## Computed density of states near the Fermi level and work function for films with (010) faces that contain molybdenum

Calculated density of states near the Fermi level and work function (method PBE, code VASP) are tabulated for 16 films with (010) faces that contain molybdenum.

<table>
<tr><th>crystal</th><th>crystal structure</th><th>film</th><th>DOS within 0.2 eV of the Fermi level (states/eV per atom)</th><th>work function (eV)</th></tr>
<tr><td>MoP2(010)</td><td>Cmc2_1</td><td>11.2 Å</td><td>0.26</td><td>4.78</td></tr>
<tr><td>MoGe2(010)</td><td>Pnma</td><td>6.9 Å</td><td>0.47</td><td>4.50</td></tr>
<tr><td>W3MoSi8(010)</td><td>Cmmm</td><td>7.9 Å</td><td>0.55</td><td>4.47</td></tr>
<tr><td>Ta2ReW2Mo(010)</td><td>–</td><td>14 Å, Re at the surface</td><td>0.59</td><td>4.66</td></tr>
<tr><td>W2MoSi6(010)</td><td>Fmmm</td><td>7.9 Å</td><td>0.59</td><td>4.48</td></tr>
<tr><td>WMo3N2(010)</td><td>Imm2</td><td>8.5 Å</td><td>0.65</td><td>4.00</td></tr>
<tr><td>Ta3W5Mo2(010)</td><td>–</td><td>12 Å, Mo at the surface</td><td>0.68</td><td>4.54</td></tr>
<tr><td>Mo2AsP(010)</td><td>Pmc2_1</td><td>6.4 Å</td><td>0.69</td><td>3.44</td></tr>
<tr><td>HfMoP2(010)</td><td>Imm2</td><td>5.1 Å</td><td>0.70</td><td>4.33</td></tr>
<tr><td>NbMo(010)</td><td>Cmmm</td><td>18.4 Å</td><td>0.79</td><td>4.48</td></tr>
<tr><td>TaNbMo2(010)</td><td>–</td><td>9 Å, Nb at the surface</td><td>0.84</td><td>4.52</td></tr>
<tr><td>TaNb2W2Mo(010)</td><td>–</td><td>9 Å, Ta at the surface</td><td>0.86</td><td>4.68</td></tr>
<tr><td>TiTa2W2Mo(010)</td><td>–</td><td>14 Å, Ti at the surface</td><td>1.12</td><td>4.64</td></tr>
<tr><td>NbMoAs2(010)</td><td>P2_1/m</td><td>3.5 Å</td><td>1.29</td><td>4.71</td></tr>
<tr><td>TiMo(010)</td><td>Cmmm</td><td>7.0 Å</td><td>1.29</td><td>4.65</td></tr>
<tr><td>ZrTaMo(010)</td><td>Cmmm</td><td>13.9 Å</td><td>1.30</td><td>4.21</td></tr>
</table>

No systematic dependence of the work function on the density of states near the Fermi level is apparent. Mo2AsP(010) and HfMoP2(010) are close in density of states near the Fermi level, at 0.69 states/eV per atom and 0.70 states/eV per atom, yet their work function differs markedly, 3.44 eV for Mo2AsP(010) and 4.33 eV for HfMoP2(010).